# Computed minimum direct gap, density and volume per atom for crystals of four elements

For 10 crystals of four elements, the minimum direct gap, density and volume per atom were calculated with rVV10. The calculations were performed with Quantum ESPRESSO 7.5, and the results are collected in the table.

| crystal | minimum direct gap (eV) | density (g/cm³) | volume per atom (Å³) |
|---|---|---|---|
| CaMgC2O6 (R-3) | 5.418 | 2.83 | 10.817 |
| BaSrTi2O6 (Fm-3m) | 1.767 | 5.43 | 12.751 |
| ScAl2InN4 (P-42m) | 2.363 | 4.32 | 12.951 |
| InB2PN2 (Cm) | 1.572 | 3.66 | 14.792 |
| YBi2ClO4 (P4/mmm) | 1.458 | 7.35 | 17.120 |
| LaBi2ClO4 (P4/mmm) | 1.363 | 7.45 | 18.292 |
| In3GeSbS7 (P3m1) | 0.852 | 4.57 | 23.111 |
| ScGe2SbSe5 (P3m1) | 0.673 | 5.19 | 25.115 |
| Ge3SnTe2Se2 (Pm) | 0.606 | 5.47 | 28.424 |
| SnBiSbTe4 (R3m) | 0.198 | 6.56 | 34.705 |

The volumes per atom and minimum direct gaps in the table are broadly anticorrelated: crystals with a larger volume per atom mostly show a smaller minimum direct gap. Counter to this tendency, the minimum direct gap of ScAl2InN4 (2.363 eV) is larger than that of BaSrTi2O6 (1.767 eV), even though the volume per atom of ScAl2InN4 is larger (12.951 Å³ vs 12.751 Å³). When the crystals are divided according to whether they contain antimony, the mean minimum direct gap is 0.574 eV for the 3 that do and 2.078 eV for those that do not. The minimum direct gap ranges from 0.198 eV for SnBiSbTe4 to 5.418 eV for CaMgC2O6.